## Point defects in crystals that contain scandium: defect formation energy, gap between filled and empty levels, outward shift of the neighbours and maximum shift of a host atom

What follows is a table of 8 point defects in crystals that contain scandium. The defect formation energy, gap between filled and empty levels, outward shift of the neighbours and maximum shift of a host atom in it were calculated at the LDA level with the unnamed code.

| crystal | crystal structure | defect | defect formation energy (eV) | gap between filled and empty levels (eV) | mean outward shift of neighbours (Å) | max. shift of a host atom (Å) |
|---|---|---|---|---|---|---|
| ScAlGaInO6 | R3 | Al-on-Sc antisite, cell of 40 atoms | 1.57 | 3.23 | −0.120 | 0.173 |
| Y2ScAlN4 | R-3m | Al-on-Sc antisite, cell of 32 atoms | 2.56 | 0.24 | −0.043 | 0.044 |
| ScAlN2 | P3m1 | Sc vacancy, cell of 35 atoms | 10.72 | 0.31 | −0.002 | 0.163 |
| Sc3Al3GaIn4BN12 | P3 | In vacancy (site 3 of 4), cell of 23 atoms | 6.66 | 0.10 | 0.013 | 0.126 |
| Sc2InN3 | P-3m1 | N vacancy (next to 6 Sc), +3% biaxial strain in the (0001) plane, cell of 23 atoms | 4.51 | 0.00 | 0.078 | 0.079 |
| Sc3InN4 | Pm-3m | N vacancy (next to 6 Sc), cell of 31 atoms | 4.37 | 0.00 | 0.081 | 0.081 |
| ScZnInO4 | R3m | Sc vacancy, cell of 27 atoms | 12.79 | 0.00 | 0.169 | 0.420 |
| Sc3AlN4 | Cmmm | Al vacancy, cell of 31 atoms | 7.98 | 0.00 | 0.186 | 0.196 |

As a rough rule, crystals with a larger outward shift of the neighbours here tend to have a smaller gap between filled and empty levels, though not in every case. For the Sc vacancy in ScAlN2 and the Al-on-Sc antisite in Y2ScAlN4, the outward shift of the neighbours is −0.002 Å and −0.043 Å, and the gap between filled and empty levels is 0.31 eV and 0.24 eV. Here the crystal with the larger outward shift of the neighbours has the larger gap between filled and empty levels, against the tendency. Note on conventions: neutral defects only, and energies relative to the pure elements as the source or sink of atoms.